## Crystals of three elements and their density and minimum direct gap

Below are density and minimum direct gap of 13 crystals of three elements, calculated with GFN1-xTB using tblite 0.8.0.

| crystal | density (g/cm³) | minimum direct gap (eV) |
|---|---|---|
| TiSi2N4 (R3m) | 4.3 | 0.53 |
| B3AsN2 (P3m1) | 4.5 | 0.80 |
| TiSi3C4 (R3m) | 3.3 | 0.99 |
| ZrSi3C4 (P3m1) | 3.7 | 1.10 |
| B4SbP3 (Amm2) | 4.1 | 1.16 |
| ZrSi2N4 (P2_1/m) | 3.8 | 1.35 |
| WSeS (Pm) | 9.1 | 1.61 |
| B4AsP3 (I-42m) | 3.6 | 1.84 |
| B3AsP2 (I-4m2) | 3.8 | 1.97 |
| AlB7N8 (P-6m2) | 2.2 | 2.32 |
| B3AsP2 (Cmc2_1) | 3.8 | 2.53 |
| Si5SnN8 (F-43m) | 4.7 | 3.01 |
| Si2GeN4 (I-42d) | 4.0 | 3.68 |

The minimum direct gap and the density of these crystals vary independently, as far as the table shows. The density is highest for WSeS and lowest for AlB7N8, at 9.1 g/cm³ and 2.2 g/cm³ respectively.